# Crystals of space group P4/nmm: density and volume per atom

I ran PBEsol calculations in the unnamed code for 7 crystals of space group P4/nmm, and the table collects the resulting density and volume per atom. The mean atomic mass in the table follows from the formula alone, not from any calculation.

```
crystal,mean atomic mass (u),density (g/cm³),volume per atom (Å³)
P,30.97,3.0,17.4
Co2Si,48.65,7.3,11.0
TiGeSb,80.75,7.3,18.4
LaBiS2F,86.20,6.8,21.1
CuI,95.22,6.1,26.0
LaAgSb2,122.58,8.0,25.5
WTe,155.72,10.4,24.9
```

The largest volume per atom in the table belongs to CuI, at 26.0 Å³, and the smallest to Co2Si, at 11.0 Å³. I see a general tendency for the mean atomic mass to be higher when the volume per atom is larger. It is a tendency, not a law. CuI and WTe break the pattern. With 26.0 Å³, CuI has the larger volume per atom (against 24.9 Å³ for WTe), while its mean atomic mass of 95.22 u is lower than the 155.72 u of WTe.